Table: band gap and electron affinity, films with (110) faces

For each of 7 films with (110) faces, the band gap and electron affinity were calculated with vdW-DF, using SIESTA 5.4.2, and are entered in the table. These calculations use geometries relaxed earlier with PBE.

```
crystal         crystal structure             film  band gap (eV)  electron affinity (eV)
GaN(110)              zinc blende            4.8 Å          1.235                    4.36
V2Cd2O7(110)                 C2/m           16.6 Å          2.565                    4.60
BiVO4(110)               I4_1/amd            7.8 Å          2.188                    5.23
Li3As(110)                  Fm-3m           15.2 Å          1.253                    2.60
AgGaS2(110)                 I-42d            8.2 Å          1.759                    4.19
Ba2CaMoO6(110)              Fm-3m            6.0 Å          2.464                    2.13
SiC(110)              zinc blende  9.3 Å, H-capped          2.339                    3.06
```

The largest electron affinity in the table is that of BiVO4(110) (5.23 eV), the smallest that of Ba2CaMoO6(110) (2.13 eV). No clear trend links the electron affinity to the band gap here. GaN(110) and Li3As(110) have nearly the same band gap (1.235 eV and 1.253 eV) but clearly different electron affinities (4.36 eV and 2.60 eV).